**Ionisation energy and energy above the bulk calculated for single layers**

The table below gives the ionisation energy and energy above the bulk of 7 single layers. All values were obtained from PBE+D3 calculations carried out in CP2K.

```json
[
  {"crystal": "SnO", "ionisation energy (eV)": 5.285, "energy above the bulk (J/m²)": 0.418},
  {"crystal": "ZnSnBr6", "ionisation energy (eV)": 7.224, "energy above the bulk (J/m²)": 0.207},
  {"crystal": "MgZnCl4", "ionisation energy (eV)": 8.008, "energy above the bulk (J/m²)": 0.204},
  {"crystal": "PbO", "ionisation energy (eV)": 4.649, "energy above the bulk (J/m²)": 0.331},
  {"crystal": "AlHO2", "ionisation energy (eV)": 5.771, "energy above the bulk (J/m²)": 1.147},
  {"crystal": "ZnSn2O3", "ionisation energy (eV)": 5.104, "energy above the bulk (J/m²)": 0.305},
  {"crystal": "GaInSe2", "ionisation energy (eV)": 5.864, "energy above the bulk (J/m²)": 0.299}
]
```

At 8.008 eV, the ionisation energy of MgZnCl4 is the highest in the set. The lowest value, 4.649 eV, belongs to PbO. A higher ionisation energy is, on the whole, accompanied by a lower energy above the bulk. The comparison of AlHO2 with PbO runs counter to this trend. Although AlHO2 has the higher ionisation energy of the two (5.771 eV against 4.649 eV), its energy above the bulk is higher (1.147 J/m² against 0.331 J/m²). The 4 crystals that contain oxygen have a mean ionisation energy of 5.202 eV, compared with 7.032 eV for the remainder.